### Table of change in volume per atom and maximum gap near the Fermi level for indium-doped crystals

This table gives change in volume per atom and maximum gap near the Fermi level for 15 indium-doped crystals. None of these values are measured. They come from LDA calculations carried out in CP2K.

\begin{tabular}{lrrrr}
\hline
crystal & crystal structure & defect & change in volume (\%) & max. gap near the Fermi level (eV) \\
\hline
GaAgTe2 & I-42d & In-doped, cell of 32 atoms & 1.269 & 0.218 \\
Si3Ge7 & R3m & In-doped, cell of 30 atoms & 1.871 & 0.237 \\
GaAs & zinc blende & In-doped, cell of 54 atoms & 0.855 & 0.362 \\
ZnCu2GeS4 & Pmn2\_1 & In-doped, cell of 32 atoms & 1.785 & 0.569 \\
Y2CdS4 & spinel & In-doped, cell of 28 atoms & 0.081 & 0.579 \\
MgCdS2 & R-3m & In-doped, cell of 28 atoms & 0.583 & 0.946 \\
CdH2O2 & P-3m1 & In-doped, +1\% biaxial strain in the (0001) plane, cell of 30 atoms & 1.290 & 1.014 \\
Al2Ga3As2P3 & R3m & In-doped, cell of 30 atoms & 1.538 & 1.014 \\
Zn2Si2As3P & C2 & In-doped, cell of 48 atoms & 1.317 & 1.072 \\
AlGaAsP & Pmm2 & In-doped, cell of 32 atoms & 1.347 & 1.191 \\
GeSnO4 & P-42\_1m & In-doped, cell of 24 atoms & 1.651 & 1.351 \\
GeSiC2 & P-4m2 & In-doped, cell of 32 atoms & 2.226 & 1.414 \\
ZnS & zinc blende & In-doped, cell of 32 atoms & 2.888 & 1.624 \\
Al2CdS4 & spinel & In-doped, cell of 28 atoms & 2.208 & 2.018 \\
AlBiO3 & R3c & In-doped, cell of 40 atoms & 4.191 & 2.522 \\
\hline
\end{tabular}

Crystals with a larger change in volume per atom mostly have a larger maximum gap near the Fermi level as well, though this is a tendency and not a strict rule. Compare In-doped Si3Ge7 with In-doped CdH2O2. Although In-doped Si3Ge7 has the larger change in volume per atom (1.871 % versus 1.290 %), its maximum gap near the Fermi level of 0.237 eV is smaller than the 1.014 eV of In-doped CdH2O2. Looking at the change in volume per atom column, the largest value is 4.191 % for In-doped AlBiO3 and the smallest is 0.081 % for In-doped Y2CdS4.